# Lattice parameter c and density in crystals of space group Cmm2

Calculations with r2SCAN+D3(BJ), performed in VASP 6.6.1, provide the lattice parameter c and density of 7 crystals of space group Cmm2, which are shown in the table.

```
crystal	c (Å)	density (g/cm³)
Mg3CdSe2S2	5.81	3.4
B2PN	5.02	2.1
Li2TeO3	4.11	3.7
B2SbN	5.65	4.2
ZnSn2O3	4.67	5.7
Mg3HgSe2S2	5.82	4.2
B2AsN	5.17	3.3
```

No clear connection between the lattice parameter c and the density can be seen among these crystals. If the table is divided into the 3 crystals that contain boron and the others, the mean density of the two groups is 3.2 g/cm³ and 4.2 g/cm³ respectively.

In the series B2PN 2.1 g/cm³, B2AsN 3.3 g/cm³, B2SbN 4.2 g/cm³, only one element changes, moving down a group of the periodic table, and the density rises at each step. Among the crystals in the table, ZnSn2O3 has the highest density, at 5.7 g/cm³, and B2PN the lowest, at 2.1 g/cm³.